## Computed maximum atomic spin moment and distance to the site's neighbours of selected point defects in crystals that contain zirconium

Listed below are 10 point defects in crystals that contain zirconium together with their maximum atomic spin moment and distance to the site's neighbours. All values were obtained from PBEsol calculations performed in VASP 6.6.1.

| crystal | crystal structure | defect | max. spin moment of an atom (μB) | mean distance to neighbours (Å) |
|---|---|---|---|---|
| Li8ZrO6 | R-3 | 16.7% N | 0.50 | 2.117 |
| ZrHfTiN3 | P3m1 | Cr-doped, cell of 24 atoms | 0.00 | 2.138 |
| ZrTi3O8 | Pm | Ga-doped, cell of 24 atoms | 0.15 | 1.927 |
| Li4ZrO4 | Cmcm | 6.25% N | 0.52 | 2.077 |
| Zr3HfO8 | Amm2 | 6.25% N | 0.42 | 2.454 |
| ZrFe2 | cubic Laves | Pt-doped, cell of 24 atoms | 1.73 | 2.544 |
| Sr2ZrRuO6 | I4/m | 16.7% F | 0.74 | 2.181 |
| ScZrNi3Ru3 | P-4m2 | 8.33% Fe | 1.95 | 2.677 |
| ZrO2 | P4_2/nmc | 12.5% Ag | 0.28 | 2.071 |
| ZrTiN2 | R-3m | 25% V | 0.96 | 2.141 |

A larger distance to the site's neighbours goes, for most of the crystals, with a larger maximum atomic spin moment. One case that departs from this is Cr-doped ZrHfTiN3, whose distance to the site's neighbours of 2.138 Å exceeds the 2.077 Å of Li4ZrO4 with 6.25% N, while its maximum atomic spin moment of 0.00 μB is smaller than the 0.52 μB of Li4ZrO4 with 6.25% N. Zr3HfO8 with 6.25% N and ZrTiN2 with 25% V also do not follow the tendency. The distance to the site's neighbours of Zr3HfO8 with 6.25% N is 2.454 Å and that of ZrTiN2 with 25% V is 2.141 Å, so Zr3HfO8 with 6.25% N has the larger distance to the site's neighbours. Its maximum atomic spin moment, however, is 0.42 μB, which is smaller than the 0.96 μB of ZrTiN2 with 25% V. Although their distance to the site's neighbours is almost equal, 2.138 Å for Cr-doped ZrHfTiN3 and 2.141 Å for ZrTiN2 with 25% V, the maximum atomic spin moment differs markedly: 0.00 μB against 0.96 μB. Separating the 6 crystals that contain oxygen from the others gives mean values of the distance to the site's neighbours of 2.138 Å and 2.375 Å, respectively.